Calculations with r2SCAN in the unnamed plane-wave code gave maximum atomic spin moment and mean nearest-neighbour distance for 10 crystals that contain cobalt, as tabulated below.

| crystal | max. spin moment of an atom (μB) | mean nearest-neighbour distance (Å) |
|---|---|---|
| Ga2CoO4 (spinel) | 2.46 | 1.9799 |
| ZrCoO3 (R-3) | 2.64 | 2.0410 |
| FeCoSi (P-3m1) | 2.94 | 2.3903 |
| VCo6Ge6 (P6/mmm) | 2.18 | 2.4341 |
| Co5Rh (Pmm2) | 2.02 | 2.4646 |
| CoNi3 (Cu3Au type) | 1.95 | 2.4697 |
| MnCo5Ni2 (I4/mmm) | 3.47 | 2.4968 |
| MnFeCo6 (Fm-3m) | 3.33 | 2.5198 |
| MnCo2Sn (Heusler) | 3.47 | 2.5770 |
| TiCo (CsCl type) | 1.39 | 2.5868 |

Of all entries, TiCo shows the largest mean nearest-neighbour distance and Ga2CoO4 the smallest: 2.5868 Å against 1.9799 Å. Across these crystals, mean nearest-neighbour distance and maximum atomic spin moment vary without a clear connection.